Crystals of the Cu3Au type: volume per atom and shortest interatomic distance

The following table holds 6 crystals of the Cu3Au type. For each of them the volume per atom and shortest interatomic distance were calculated with r2SCAN, and the program used was the unnamed code.

| crystal | volume per atom (Å³) | shortest distance (Å) |
|---|---|---|
| La3In | 32.7 | 3.59 |
| ScAl3 | 17.1 | 2.89 |
| Cu3Au | 13.0 | 2.64 |
| Ni3Ge | 11.0 | 2.50 |
| AlNi3 | 11.0 | 2.49 |
| FeNi3 | 10.8 | 2.48 |

The volume per atom ranges from 10.8 Å³ for FeNi3 up to 32.7 Å³ for La3In. Crystals with a larger shortest interatomic distance mostly have a larger volume per atom as well. Averaged over the 3 crystals that contain nickel, the volume per atom is 10.9 Å³, compared with 20.9 Å³ for the remaining crystals.